Each row is one of 8 crystals of space group R-3m. The columns give the mean nearest-neighbour distance and density of states near the Fermi level. These are calculated values (PBEsol, VASP).

\begin{tabular}{lrr}
\hline
crystal & mean nearest-neighbour distance (Å) & DOS within 0.2 eV of the Fermi level (states/eV per atom) \\
\hline
BaNa6Sb & 3.3157 & 0.566 \\
NaAu4Bi2 & 2.9087 & 0.289 \\
Cu3Au3Sn2 & 2.6432 & 0.257 \\
Cu5Ge2 & 2.4354 & 0.311 \\
ZrNb4N5 & 2.1960 & 0.430 \\
Nb4VC5 & 2.1834 & 0.423 \\
NiPtO2 & 1.9395 & 0.505 \\
VB2 & 1.8699 & 0.198 \\
\hline
\end{tabular}

Mean nearest-neighbour distance and density of states near the Fermi level seem unrelated in this set of crystals. Neither follows the other in a clear way. The density of states near the Fermi level spans from 0.198 states/eV per atom for VB2 to 0.566 states/eV per atom for BaNa6Sb.